## Films that contain lead, calculated electron affinity and minimum direct gap

I calculated the electron affinity and minimum direct gap for 13 films that contain lead with r2SCAN, using the unnamed code, and list the results below. All structures used here had first been relaxed with PBE.

```
crystal            crystal structure    film  electron affinity (eV)  minimum direct gap (eV)
Pb6Te2SeS3(100)                 C2/m  19.8 Å                   3.961                      0.8
SnPb4S5(100)                  I4/mmm   8.5 Å                   3.242                      1.5
CdPbTe2(10-10)                  R-3m   6.5 Å                   4.024                      0.9
Sn4PbTe2S3(11-20)                R3m   8.6 Å                   3.559                      1.2
Pb4SeS3(11-20)                  R-3m  10.7 Å                   4.155                      0.4
CdPbSeS(11-20)                   R3m   6.3 Å                   3.634                      2.0
SiGe2Pb(010)                      Cm   4.2 Å                   4.323                      0.9
Pb3Se2S(001)                    Immm  13.0 Å                   3.651                      1.2
YTaPb2O6(010)                   Amm2   6.2 Å                   2.019                      3.8
Pb4TeSeS2(11-20)                 R3m   6.6 Å                   3.881                      1.1
Sn4PbTe4Se(110)                 I4mm  12.8 Å                   3.635                      0.7
GePb3C2(11-20)                  P3m1   4.0 Å                   4.185                      0.7
BaAu2PbO4(010)                  C2/m   7.6 Å                   4.673                      0.3
```

- Of all entries, YTaPb2O6(010) shows the largest minimum direct gap (3.8 eV) and BaAu2PbO4(010) the smallest (0.3 eV).
- Where the minimum direct gap is larger, the electron affinity tends to be smaller.
- CdPbTe2(10-10) goes against this. Its minimum direct gap is larger than that of Sn4PbTe4Se(110) (0.9 eV against 0.7 eV), yet its electron affinity is larger (4.024 eV against 3.635 eV).
- Another case I noted: the minimum direct gap of SiGe2Pb(010) is larger than that of Pb4SeS3(11-20) (0.9 eV and 0.4 eV), while its electron affinity, at 4.323 eV, is larger than the 4.155 eV I obtained for Pb4SeS3(11-20).